Table of calculated isotopically pure lattice thermal conductivity at 300 K and density for crystals of two elements

Calculations with PET-OMAD-S+D3(BJ) in UPET were carried out for 14 crystals of two elements. The table gives the resulting isotopically pure lattice thermal conductivity at 300 K and density.

| crystal | structure | lattice thermal conductivity at 300 K, single isotopes (W/(m K)) | density (g/cm³) |
|---|---|---|---|
| SiO2 | rutile | 95.4 | 4.29 |
| K2Se | antifluorite | 3.5 | 2.52 |
| ZnTe | zinc blende | 21.9 | 5.94 |
| HfO2 | Pca2_1 | 11.9 | 10.83 |
| Al2O3 | R-3c | 39.1 | 4.01 |
| BaF2 | fluorite | 7.2 | 5.09 |
| SiC | P6_3mc | 469.6 | 3.27 |
| ZnS | zinc blende | 54.4 | 4.33 |
| NaCl | rock salt | 7.4 | 2.33 |
| CdF2 | fluorite | 4.3 | 6.48 |
| ZrO2 | P4_2/nmc | 7.1 | 6.28 |
| ZnO | wurtzite | 47.2 | 5.82 |
| MgS | rock salt | 26.8 | 2.80 |
| AlAs | zinc blende | 66.6 | 3.80 |

The highest density in the table belongs to HfO2 (10.83 g/cm³), the lowest to NaCl (2.33 g/cm³). Sorting the crystals by density does not bring out any consistent trend in the isotopically pure lattice thermal conductivity at 300 K. For the 5 crystals that contain oxygen, the density averages 6.25 g/cm³. The corresponding figure for the other crystals is 4.06 g/cm³.